# The calculated product of resistivity and mean free path, formation energy and basal-plane Drude plasma energy of a set of crystals of space group I4/mcm

The table below lists the product of resistivity and mean free path, formation energy and basal-plane Drude plasma energy of 6 crystals of space group I4/mcm, all calculated with PBEsol in the unnamed code.

```
crystal  resistivity × mean free path (×10⁻¹⁶ Ω m²)  formation energy (eV/atom)  basal-plane Drude plasma energy (eV)
TiSb2                                        69.287                     -0.4690                                 1.520
Hf2Ni                                        19.892                     -0.3485                                 2.265
Na2Au                                        15.264                     -0.2177                                 4.420
In2Ir                                        10.002                     -0.1502                                 6.711
In2Co                                         9.716                     -0.0129                                 5.897
In2Rh                                         9.391                     -0.3474                                 7.256
```

- A larger product of resistivity and mean free path tends to go with a lower formation energy in this table.
- The comparison of In2Ir with In2Rh goes against the trend. With 10.002 ×10⁻¹⁶ Ω m² to 9.391 ×10⁻¹⁶ Ω m², In2Ir has the larger product of resistivity and mean free path, but with -0.1502 eV/atom to -0.3474 eV/atom, its formation energy is the higher of the two.
- No crystal in the table has a formation energy above that of In2Co, which comes to -0.0129 eV/atom, and none falls below that of TiSb2, at -0.4690 eV/atom.